## Density of states near the Fermi level, substitution energy and change in volume per atom of point defects in crystals that contain iron

The following 7 point defects in crystals that contain iron are listed with their density of states near the Fermi level, substitution energy and change in volume per atom, as calculated in VASP 6.6.1 with r2SCAN.

| crystal | crystal structure | defect | DOS within 0.4 eV of the Fermi level (states/eV per atom) | substitution energy (eV) | change in volume (%) |
|---|---|---|---|---|---|
| FeSi | CsCl type | As-doped, cell of 32 atoms | 0.6 | 2.5 | 1.6 |
| BaFe2AsP | I4mm | Cs-doped, cell of 25 atoms | 0.7 | 1.9 | 2.1 |
| Fe | bcc | Ag-doped, cell of 32 atoms | 0.7 | 1.2 | 1.4 |
| Fe3Ge | Cu3Au type | Ni-doped, cell of 32 atoms | 0.5 | 0.0 | -0.3 |
| FePdSi4 | R-3m | Ni-doped, cell of 24 atoms | 0.4 | -0.2 | -3.3 |
| Zr6FeTe2 | P-62m | Se-doped, cell of 27 atoms | 0.8 | -0.6 | -1.4 |
| BaAl9Fe2 | P6/mmm | Co-doped, cell of 24 atoms | 0.5 | -1.0 | -0.4 |

Substitution energy and change in volume per atom tend to rise together: where substitution energy is higher, change in volume per atom is mostly larger. Against the tendency: substitution energy -0.2 eV for Ni-doped FePdSi4 and -1.0 eV for Co-doped BaAl9Fe2, change in volume per atom -3.3 % and -0.4 %. The change in volume per atom of Ni-doped FePdSi4 is thus smaller despite its higher substitution energy. Change in volume per atom ranges from -3.3 % for Ni-doped FePdSi4 to 2.1 % for Cs-doped BaFe2AsP. Neutral defects only. The reference for exchanged atoms is the pure elements.